# Layer spacing, density of states near the Fermi level, interlayer binding energy and band gap of sheets that contain selenium

We ran PBE+D3(BJ) in VASP on 9 sheets that contain selenium. What came out is the layer spacing, density of states near the Fermi level, interlayer binding energy and band gap you see in the table.

| crystal | form | layer spacing (Å) | DOS within 0.2 eV of the Fermi level (states/eV per atom) | binding energy of the two layers (J/m²) | band gap (eV) |
|---|---|---|---|---|---|
| TiTeSe | parallel, Se over Te | 6.92 | 0.44 | 0.36 | 0.000 |
| NiPtSe2 | parallel, Se over Ni | 6.49 | 0.63 | 0.63 | 0.000 |
| NbSe2 | parallel, Se over Se | 6.74 | 0.89 | 0.39 | 0.000 |
| InAuSe2 | parallel, Au over Se | 6.83 | 0.16 | 0.35 | 0.000 |
| ZrTeSe | parallel, Se over Zr | 6.56 | 0.25 | 0.40 | 0.000 |
| SnTeSe | parallel, Te over Sn | 6.34 | 0.40 | 0.37 | 0.000 |
| TaSe2 | parallel, Se over a hollow | 6.30 | 0.79 | 0.56 | 0.000 |
| HfTeSe | parallel, Te over Te | 6.39 | 0.22 | 0.44 | 0.000 |
| TaSeS | parallel, Se over S | 6.66 | 0.80 | 0.38 | 0.000 |

Which crystal has the highest interlayer binding energy? That's NiPtSe2, at 0.63 J/m². The lowest belongs to InAuSe2, at 0.35 J/m². Put the interlayer binding energy next to the layer spacing. Mostly, when one goes up, the other goes down. But look at ZrTeSe and SnTeSe. ZrTeSe has the higher interlayer binding energy, 0.40 J/m² against 0.37 J/m². Yet its layer spacing is larger: 6.56 Å against 6.34 Å.